Results for molybdenum vacancies: defect formation energy and density of states near the Fermi level

For 9 molybdenum vacancies, defect formation energy and density of states near the Fermi level were calculated with PBEsol in VASP. The table sums up what came out.

| crystal | crystal structure | defect | defect formation energy (eV) | DOS within 0.4 eV of the Fermi level (states/eV per atom) |
|---|---|---|---|---|
| NbW3Mo3 | R3m | Mo vacancy (next to 3 Mo, 3 Nb and 2 W), cell of 27 atoms | 3.68 | 0.57 |
| WMo3 | R-3m | Mo vacancy, cell of 31 atoms | 3.03 | 0.58 |
| WMoAs2P2 | Cm | Mo vacancy, cell of 35 atoms | 2.77 | 0.28 |
| OsMo3 | Pm-3n | Mo vacancy, cell of 31 atoms | 2.60 | 0.93 |
| Ti2Mo2CN | I-4m2 | Mo vacancy, cell of 29 atoms | 2.60 | 0.63 |
| Pt2MoSi3 | Pmc2_1 | Mo vacancy, cell of 23 atoms | 2.50 | 0.24 |
| TiMo | CsCl type | Mo vacancy, cell of 31 atoms | 2.04 | 1.42 |
| YMo4N5 | P4/mmm | Mo vacancy, cell of 29 atoms | 1.85 | 0.53 |
| CrMo2N3 | P-6m2 | Mo vacancy, cell of 23 atoms | 0.69 | 0.58 |

We could not find any clear link between density of states near the Fermi level and defect formation energy in these results. Although the Mo vacancy in NbW3Mo3 and the Mo vacancy in CrMo2N3 nearly match in density of states near the Fermi level, at 0.57 states/eV per atom and 0.58 states/eV per atom, they are well apart in defect formation energy, at 3.68 eV and 0.69 eV.

The defects are neutral, and their energies are for atoms exchanged with the pure elements.